The table lists the surface energy and mean nearest-neighbour distance of 8 films with (010) faces, calculated with PET-OMat-S in UPET 0.3.1.

| crystal | crystal structure | film | surface energy (J/m²) | mean nearest-neighbour distance (Å) |
|---|---|---|---|---|
| AlBN2(010) | Cm | 4.1 Å | 1.886 | 1.5706 |
| Nb2Cu3O8(010) | P-1 | 9.6 Å | 1.811 | 1.8819 |
| CoNiGe2(010) | Pmc2_1 | 17.9 Å | 1.772 | 2.3372 |
| Hf4CN(010) | Cmmm | 15.2 Å | 1.755 | 2.2319 |
| FeP2(010) | Pnnm | 11.2 Å | 1.680 | 2.2201 |
| Ti2NbN3(010) | Immm | 6.5 Å | 0.945 | 2.0933 |
| TaNbBi2(010) | Imm2 | 3.9 Å | 0.717 | 2.7822 |
| InSn(010) | C2/m | 11.3 Å | 0.294 | 3.0502 |

Where the surface energy is higher, the mean nearest-neighbour distance is usually smaller. The tendency does not hold for CoNiGe2(010) and Ti2NbN3(010). With 1.772 J/m² against 0.945 J/m², CoNiGe2(010) leads in surface energy, while its mean nearest-neighbour distance of 2.3372 Å is larger than the 2.0933 Å of Ti2NbN3(010). The surface energy ranges from 0.294 J/m² for InSn(010) to 1.886 J/m² for AlBN2(010).